### Results for films that contain oxygen: ionisation energy and surface energy

The table lists the ionisation energy and surface energy of 6 films that contain oxygen, calculated with PBEsol in Quantum ESPRESSO.

\begin{tabular}{lrrrr}
\hline
crystal & crystal structure & film & ionisation energy (eV) & surface energy (J/m²) \\
\hline
Ti2GeO6(001) & C2 & 11.9 Å & 7.073 & 1.6 \\
Li2SnO3(100) & Cmc2\_1 & 15.1 Å & 6.203 & 0.6 \\
MgZnO2(010) & Cm & 6.5 Å & 5.725 & 1.2 \\
GaAgO2(11-20) & R-3m & 6.0 Å & 5.412 & 1.0 \\
MgBeO2(11-20) & P3m1 & 10.5 Å & 5.279 & 0.6 \\
CsRbCu2O4(010) & Amm2 & 5.1 Å & 2.975 & 0.2 \\
\hline
\end{tabular}

Of the crystals listed, Ti2GeO6(001) has the highest surface energy, at 1.6 J/m², and CsRbCu2O4(010) the lowest surface energy, at 0.2 J/m². Crystals with a higher ionisation energy tend to have a higher surface energy as well. A counterexample is Li2SnO3(100), whose ionisation energy of 6.203 eV is higher than the 5.412 eV of GaAgO2(11-20), while its surface energy, 0.6 J/m², is lower than the 1.0 J/m² found for GaAgO2(11-20).